Below are band gaps of 10 crystals of space group I4/mmm that contain selenium. They come from PBEsol calculations run in FLEUR MaX-R8.1. Before these calculations, the structures had been relaxed with PBE. The mean atomic mass comes directly from the formula, not from the calculations.

```
crystal   band gap (eV)  mean atomic mass (u)
Cd2SnSe3          0.000                 96.74
Pb4SeS3           0.295                125.49
BaLi2Se2          1.648                 61.83
Pb3SeS2           0.340                127.45
Zn4PbSe5          0.000                 86.36
BaAg2Se2          0.524                102.20
Ga2SeO2           0.000                 50.08
Bi2SeO2           0.324                105.79
BaAu2Se2          0.000                137.84
BaCu2Se2          0.412                 84.47
```

In the series BaCu2Se2 0.412 eV, BaAg2Se2 0.524 eV, BaAu2Se2 0.000 eV, one element moves down a group. The band gap does not change in one direction throughout. The mean atomic mass and the band gap show no clear relation in this table. For the 4 crystals that contain barium, the mean band gap is 0.646 eV. For the rest it is 0.160 eV. Calculations with PBEsol usually underestimate band gaps compared with measurement.